The table below gives the calculated effective hole mass and band gap of 10 crystals of three elements, obtained with PBE in FLEUR MaX-R8.1. The crystal structures had been relaxed beforehand with PBE+D3(BJ). The mean atomic mass follows from the formula alone and needs no calculation.

| crystal | hole mass (mₑ) | band gap (eV) | mean atomic mass (u) |
|---|---|---|---|
| YIO (P4/nmm) | 0.6 | 3.4 | 77 |
| BiIO (P4/nmm) | 0.6 | 1.6 | 117 |
| Al2SeS (P-6m2) | 0.5 | 1.2 | 41 |
| PtSnS4 (P2/m) | 0.5 | 0.7 | 74 |
| SnSeS (C2/m) | 0.7 | 0.7 | 77 |
| PtSnS4 (P3m1) | 1.1 | 0.7 | 74 |
| HfPtS4 (P2/m) | 0.6 | 0.7 | 84 |
| In2SeS (P-3m1) | 0.2 | 0.6 | 85 |
| SnPF (P3m1) | 0.3 | 0.5 | 56 |
| MoAsBr (R3m) | 1.1 | 0.4 | 84 |

The band gap ranges from 0.4 eV for MoAsBr to 3.4 eV for YIO. The band gap and the effective hole mass do not appear to be related here in any clear way.